Calculated values of maximum zone-centre phonon frequency without LO shift, band gap and refractive index for 7 crystals that contain hafnium are collected in the table. All calculations used PBE and were run in VASP 6.6.1. With PBE, calculated band gaps are usually smaller than the measured values.

\begin{tabular}{lrrr}
\hline
crystal & max. phonon at Γ, no LO shift (cm⁻¹) & band gap (eV) & long-wavelength refractive index \\
\hline
MgHfO3 (R-3) & 652.93 & 5.078 & 2.0 \\
SrHfO3 (Imma) & 796.50 & 3.996 & 2.1 \\
ZrHfO4 (P-42\_1m) & 763.63 & 3.729 & 2.2 \\
Zr2HfSiO8 (Cmm2) & 789.77 & 2.552 & 2.2 \\
ZrHfSiO6 (P3m1) & 755.23 & 2.479 & 2.4 \\
HfPbO3 (cubic perovskite) & 546.49 & 2.415 & 2.6 \\
ZrHfTi2O8 (Cmm2) & 768.90 & 2.264 & 2.5 \\
\hline
\end{tabular}

At the top of the band gap scale stands MgHfO3 with 5.078 eV, at the bottom ZrHfTi2O8 with 2.264 eV. Ordered by refractive index, the crystals fall roughly into the reverse order of band gap. HfPbO3 is an exception: its refractive index is higher than that of ZrHfTi2O8 (2.6 against 2.5), yet its band gap is larger (2.415 eV against 2.264 eV).